Crystals that contain oxygen: band gaps

I calculated the band gaps of 17 crystals that contain oxygen with PBEsol. The program used was the unnamed code. The results are collected in the table. The mean atomic mass follows from the formula alone. No calculation was needed for it. With PBEsol, calculated band gaps usually come out smaller than measured values.

```
crystal         structure  band gap (eV)  mean atomic mass (u)
Li2MnO3              C2/m            1.4                    19
SiO2             P4_32_12            5.6                    20
MgO                    P1            0.0                    20
MgO             CsCl type            2.5                    20
CrO3            ReO3 type            0.0                    25
TiO2                 P2/m            1.9                    27
CaO             NiAs type            3.8                    28
Zr3SiO8              Cmm2            3.9                    36
FeO             rock salt            0.0                    36
CoO                I4/mmm            0.0                    37
ZrO2            cotunnite            2.8                    41
SrZrO3               Imma            3.6                    45
YLuO3    cubic perovskite            0.6                    62
SrTaNO2              Ama2            1.1                    63
Ta2O5                Pbam            2.2                    63
LaZnSbO            P4/nmm            0.0                    86
HfPbO3   cubic perovskite            2.4                    87
```

The band gap does not show a clear connection to the mean atomic mass here. A mean band gap of 3.4 eV is found for the 3 crystals that contain zirconium. The remaining crystals give a mean of 1.5 eV.